**Crystals of three elements: density of states near the Fermi level and Fermi velocity**

This table lists density of states near the Fermi level and Fermi velocity for 8 crystals of three elements. All values were calculated with PBE+D3(BJ) in CP2K. Geometries were taken from a PBE relaxation done beforehand.

```
crystal            DOS within 0.2 eV of the Fermi level (states/eV per atom)  mean Fermi velocity (×10⁵ m/s)
AuSbTe2 (R3m)                                                           0.59                           8.140
Ba2AlSb (Amm2)                                                          0.54                           2.927
AuHg2Bi (F-43m)                                                         0.53                           7.903
Ag2AuBi (F-43m)                                                         0.49                           7.092
LuInCu2 (Heusler)                                                       0.34                           7.113
Cu2AgSn (Heusler)                                                       0.23                          11.746
Si2GeC (P3m1)                                                           0.21                           4.980
CdHgO2 (P4/mmm)                                                         0.17                           3.534
```

Knowing the density of states near the Fermi level of a crystal here says little about its Fermi velocity. The Fermi velocity ranges from 2.927 ×10⁵ m/s for Ba2AlSb to 11.746 ×10⁵ m/s for Cu2AgSn.